Below are change in volume per atom, distance to the site's neighbours and density of states near the Fermi level of 8 zinc-doped crystals. We calculated them with the unnamed plane-wave code at the r2SCAN+SOC level.

| crystal | crystal structure | defect | change in volume (%) | mean distance to neighbours (Å) | DOS within 0.4 eV of the Fermi level (states/eV per atom) |
|---|---|---|---|---|---|
| AlCo | CsCl type | Zn-doped, cell of 32 atoms | 0.034 | 2.462 | 0.4 |
| LaCuO3 | R-3c | Zn-doped, cell of 40 atoms | 0.596 | 2.019 | 0.2 |
| TaC | rock salt | Zn-doped, cell of 54 atoms | −0.127 | 2.251 | 0.3 |
| TiAlCu2 | Heusler | Zn-doped, cell of 32 atoms | −0.328 | 2.590 | 0.4 |
| Ag | P6_3/mmc | Zn-doped, cell of 36 atoms | −0.545 | 2.869 | 0.2 |
| Nb | bcc | Zn-doped, cell of 32 atoms | −0.709 | 2.833 | 1.3 |
| InNi | CsCl type | Zn-doped, cell of 32 atoms | −1.385 | 2.619 | 0.5 |
| Al3Cu2 | P-3m1 | Zn-doped, cell of 30 atoms | −0.148 | 2.503 | 0.2 |

Zn-doped LaCuO3 has the largest change in volume per atom here (0.596 %). Zn-doped InNi has the smallest (−1.385 %). The change in volume per atom and the distance to the site's neighbours tend to move in opposite directions. An example against the trend: Zn-doped Ag has a change in volume per atom of −0.545 %, Zn-doped InNi one of −1.385 %. The distance to the site's neighbours of Zn-doped Ag is 2.869 Å, which is larger than 2.619 Å for Zn-doped InNi. Averaged over the 3 crystals that contain copper, the change in volume per atom is 0.040 %. For the rest it is −0.546 %.